## Computed mean nearest-neighbour distance and estimated Vickers hardness of selected crystals that contain phosphorus

The mean nearest-neighbour distance and estimated Vickers hardness of 7 crystals that contain phosphorus were calculated with PBE, using VASP, and are collected in the table.

```
crystal       structure  mean nearest-neighbour distance (Å)  estimated Vickers hardness (GPa)
Al3PN2             Imm2                                1.985                              12.3
Al2Ga2SbAs2P         P2                                2.472                               5.8
B4SbAsP2            R3m                                2.016                              18.3
Al6As3PN2          P31m                                2.139                               7.4
Ga4SbAs2P         P-42m                                2.478                               5.7
AlB2P3             Imm2                                2.045                              14.2
Al2In2AsP3         Cmm2                                2.458                               5.5
```

In most cases, the estimated Vickers hardness is lower where the mean nearest-neighbour distance is larger. The tendency does not hold for Al2Ga2SbAs2P relative to Al2In2AsP3: with 2.472 Å against 2.458 Å, Al2Ga2SbAs2P has the larger mean nearest-neighbour distance, but its estimated Vickers hardness of 5.8 GPa is higher than that of Al2In2AsP3, 5.5 GPa. Among the entries, the highest estimated Vickers hardness belongs to B4SbAsP2, at 18.3 GPa, and the lowest to Al2In2AsP3, at 5.5 GPa.